## Films with (101) faces: calculated density of states near the Fermi level and work function

Below are 15 films with (101) faces with their density of states near the Fermi level and work function, as calculated using GPAW with PBEsol.

```
crystal        crystal structure                     film  DOS within 0.2 eV of the Fermi level (states/eV per atom)  work function (eV)
Sc2Sb(101)                     –   7 Å, Sc at the surface                                                        1.3               2.565
Ta2Be(101)                I4/mcm                    7.5 Å                                                        1.0               4.132
RhPb2(101)                I4/mcm                    8.8 Å                                                        0.6               4.122
ZrGeSb(101)               P4/nmm                   10.4 Å                                                        0.4               4.605
Pt2Si(101)                I4/mmm                   16.4 Å                                                        0.3               4.969
CoSn2(101)                     –   8 Å, Sn at the surface                                                        0.7               4.379
In(101)                   I4/mmm                   12.9 Å                                                        0.5               3.827
WGe2(101)                      –  12 Å, Ge at the surface                                                        0.4               4.846
FeSn2(101)                I4/mcm                   10.2 Å                                                        0.7               4.232
PtGe4(101)                P4/nbm                    5.7 Å                                                        0.4               4.556
YTi2S4I(101)              P4/mmm                    4.1 Å                                                        0.8               4.615
AlPt3(101)                I4/mcm                    8.9 Å                                                        0.9               5.254
ScCo2Sn3(101)                  –   8 Å, Sc at the surface                                                        0.8               3.865
RbIn2Au4(101)             I4/mcm                   15.1 Å                                                        0.3               3.511
Co2Sn3Bi(101)                  –   8 Å, Bi at the surface                                                        0.8               4.127
```

No clear relation between density of states near the Fermi level and work function shows up in this table.